Every value in the table below is a calculated one: the unnamed code was used with r2SCAN to obtain the maximum gap near the Fermi level, maximum atomic spin moment and change in volume per atom of 13 zinc-doped crystals.

| crystal | crystal structure | defect | max. gap near the Fermi level (eV) | max. spin moment of an atom (μB) | change in volume (%) |
|---|---|---|---|---|---|
| SiO2 | I-42d | Zn-doped, cell of 24 atoms | 5.324 | 0.3 | 1.8 |
| MgAl2O4 | spinel | Zn-doped, cell of 56 atoms | 5.322 | 0.2 | 0.9 |
| Al3BN4 | Cmc2_1 | Zn-doped, cell of 48 atoms | 4.040 | 0.1 | 0.5 |
| Ba2TaAlO6 | Fm-3m | Zn-doped, cell of 40 atoms | 3.898 | 0.1 | 1.6 |
| YScAlInO6 | R3 | Zn-doped, cell of 40 atoms | 3.677 | 0.1 | 1.6 |
| Sc2GaInO6 | R3 | Zn-doped, cell of 40 atoms | 3.645 | 0.1 | 0.6 |
| YGaO3 | P6_3cm | Zn-doped, cell of 30 atoms | 3.301 | 0.2 | 0.5 |
| LiO | P6_3/mmc | Zn-doped, cell of 72 atoms | 1.721 | 0.1 | 1.0 |
| YGa2N3 | P3m1 | Zn-doped, cell of 24 atoms | 1.411 | 0.2 | 0.5 |
| BiFeO3 | R3c | Zn-doped, cell of 30 atoms | 1.155 | 3.9 | -4.2 |
| MnAlO3 | P-1 | Zn-doped, cell of 30 atoms | 0.934 | 3.3 | -1.1 |
| InCuO2 | R-3m | Zn-doped, cell of 28 atoms | 0.774 | 0.1 | -2.3 |
| GaAgO2 | Pna2_1 | Zn-doped, cell of 32 atoms | 0.530 | 0.1 | -0.5 |

The change in volume per atom ranges from -4.2 % for Zn-doped BiFeO3 up to 1.8 % for Zn-doped SiO2. As a rule, though not without exceptions, the crystals whose change in volume per atom is larger also have a larger maximum gap near the Fermi level. Zn-doped LiO and Zn-doped Al3BN4 are an example that does not fit. Although the change in volume per atom of Zn-doped LiO is larger (1.0 %, versus 0.5 % for Zn-doped Al3BN4), its maximum gap near the Fermi level is smaller (1.721 eV, versus 4.040 eV).